### Transverse speed of sound, Poisson's ratio, shear modulus and density in crystals of three elements from calculations

Here, 17 crystals of three elements are listed with their transverse speed of sound, Poisson's ratio, shear modulus and density. Each value was computed with PBEsol in the unnamed plane-wave code.

| crystal | transverse speed of sound (km/s) | Poisson's ratio | shear modulus (GPa) | density (g/cm³) |
|---|---|---|---|---|
| HfTiSi4 (F222) | 4.181 | 0.201 | 110.6 | 6.325 |
| Ga3InN4 (Cm) | 3.690 | 0.282 | 87.0 | 6.388 |
| NbCo6W (P-6m2) | 3.557 | 0.284 | 146.3 | 11.562 |
| AlGaCo2 (Heusler) | 3.509 | 0.290 | 96.8 | 7.861 |
| Hf3CdN4 (Pm-3m) | 3.472 | 0.253 | 149.7 | 12.418 |
| Ta2Al5Cu (P4/mmm) | 3.351 | 0.249 | 85.0 | 7.566 |
| HfTa3Si2 (Fmm2) | 3.137 | 0.239 | 129.9 | 13.200 |
| Ca2PtO4 (Pbam) | 3.019 | 0.300 | 59.3 | 6.505 |
| Ta2NbP3 (P-3m1) | 2.972 | 0.308 | 84.8 | 9.607 |
| ThNi2P2 (P4/nmm) | 2.938 | 0.305 | 80.1 | 9.275 |
| MgRh2O4 (spinel) | 2.825 | 0.375 | 50.3 | 6.303 |
| TaAlCu2 (P4/mmm) | 2.643 | 0.315 | 71.4 | 10.219 |
| Ni2Pt2W (C2/m) | 2.567 | 0.324 | 114.3 | 17.343 |
| Sn3SeS2 (P-3m1) | 2.328 | 0.278 | 30.5 | 5.632 |
| BaAgAs (P6_3/mmc) | 2.220 | 0.242 | 32.7 | 6.636 |
| La2InSi (Amm2) | 2.113 | 0.297 | 27.7 | 6.200 |
| Hg4TeS3 (P-43m) | 1.332 | 0.383 | 13.7 | 7.744 |

The table spans values of the density from 5.632 g/cm³ to 17.343 g/cm³. The top value is found for Ni2Pt2W. The bottom value is found for Sn3SeS2. In most cases, a higher shear modulus goes with a higher density. The trend does not hold for HfTiSi4 and TaAlCu2. HfTiSi4 has a shear modulus of 110.6 GPa, while TaAlCu2 has 71.4 GPa. However, HfTiSi4 has a density of 6.325 g/cm³, which is lower than the 10.219 g/cm³ of TaAlCu2.